### Poisson's ratio and lattice parameter b of crystals of space group P2/m that contain oxygen

The Poisson's ratio and lattice parameter b in the following table were computed in UPET with PET-OMat-S, for 11 crystals of space group P2/m that contain oxygen.

\begin{tabular}{lrr}
\hline
crystal & Poisson's ratio & b (Å) \\
\hline
Ta3NbO8 & 0.313 & 2.9061 \\
TiTa3O8 & 0.300 & 2.9579 \\
TiTa2VO8 & 0.302 & 3.0722 \\
Ir3WO8 & 0.339 & 3.2138 \\
Ta3IrO8 & 0.351 & 3.0317 \\
TaFeS2O2 & 0.310 & 3.1783 \\
ZrHf3O8 & 0.299 & 3.2332 \\
TiNb3O8 & 0.300 & 2.9682 \\
LiV2AgO4 & 0.405 & 3.1087 \\
Hf3NbO8 & 0.311 & 3.1902 \\
NbV3O8 & 0.288 & 3.0613 \\
\hline
\end{tabular}

In this table, the lattice parameter b and the Poisson's ratio are not related in any clear way. LiV2AgO4 has the highest Poisson's ratio in the table, 0.405, and NbV3O8 the lowest, 0.288.